## Formation energy, longitudinal speed of sound, mean nearest-neighbour distance and bulk modulus of crystals that contain chlorine

Here you will find 9 crystals that contain chlorine, each with its formation energy, longitudinal speed of sound, mean nearest-neighbour distance and bulk modulus as calculated in Quantum ESPRESSO 7.5 at the PBE level.

| crystal | structure | formation energy (eV/atom) | longitudinal speed of sound (km/s) | mean nearest-neighbour distance (Å) | bulk modulus (GPa) |
|---|---|---|---|---|---|
| BaCl2 | fluorite | -2.6255 | 3.61 | 3.20 | 29 |
| CsSrCl3 | Cmcm | -2.3587 | 2.99 | 3.02 | 17 |
| CsRbSr2Cl6 | Amm2 | -2.3480 | 3.04 | 3.00 | 17 |
| RbSrCl3 | Cmcm | -2.3392 | 3.17 | 2.98 | 18 |
| CsRbHfCl6 | F-43m | -2.0682 | 2.11 | 2.75 | 9 |
| SrPbCl4 | R-3m | -1.8836 | 3.54 | 3.04 | 36 |
| CaCdH2Cl2O2 | P3m1 | -1.6218 | 3.82 | 1.77 | 31 |
| CsRbSnCl6 | F-43m | -1.5529 | 2.25 | 2.76 | 9 |
| Li4H3Cl | Pm-3m | -0.6553 | 7.72 | 2.26 | 33 |

Splitting the table helps here: 4 crystals contain caesium, with a mean bulk modulus of 13 GPa, against 29 GPa for the others. A higher bulk modulus tends to come with a higher longitudinal speed of sound in this table. SrPbCl4 and CaCdH2Cl2O2 go against this: SrPbCl4 has a bulk modulus of 36 GPa and CaCdH2Cl2O2 one of 31 GPa, but the longitudinal speed of sound is 3.54 km/s for SrPbCl4 and 3.82 km/s for CaCdH2Cl2O2, so that of SrPbCl4 is lower. Not every crystal here has necessarily been made. Calculations like these cannot tell which ones can be, and some exist only on paper.